## Electron affinity and minimum direct gap for a set of films with (010) faces that contain chlorine

Calculated electron affinity and minimum direct gap are given for 7 films with (010) faces that contain chlorine, using r2SCAN as implemented in VASP. The structures used here come from relaxations with PBEsol.

```
crystal	crystal structure	film	electron affinity (eV)	minimum direct gap (eV)
BaCSNCl(010)	P2_1/m	6.9 Å	1.3	4.3
Li4BrCl3(010)	C2/m	5.5 Å	1.3	5.1
KClO3(010)	–	8 Å, O at the surface	1.4	5.6
Li2AgCl3(010)	Immm	13.1 Å	2.3	3.5
K3S2Cl3O7(010)	–	8 Å, S at the surface	2.6	3.8
K3Se2Cl3O7(010)	–	8 Å, Se at the surface	3.3	2.7
K2SeCl2O5(010)	–	11 Å, Se at the surface	3.5	2.7
```

Crystals with a larger minimum direct gap tend to have a smaller electron affinity. An exception is KClO3(010), whose minimum direct gap of 5.6 eV exceeds that of BaCSNCl(010) (4.3 eV), yet whose electron affinity (1.4 eV) is larger than that of BaCSNCl(010) (1.3 eV). Crystals that contain potassium (4 in total) have a mean electron affinity of 2.7 eV, against 1.6 eV for the others.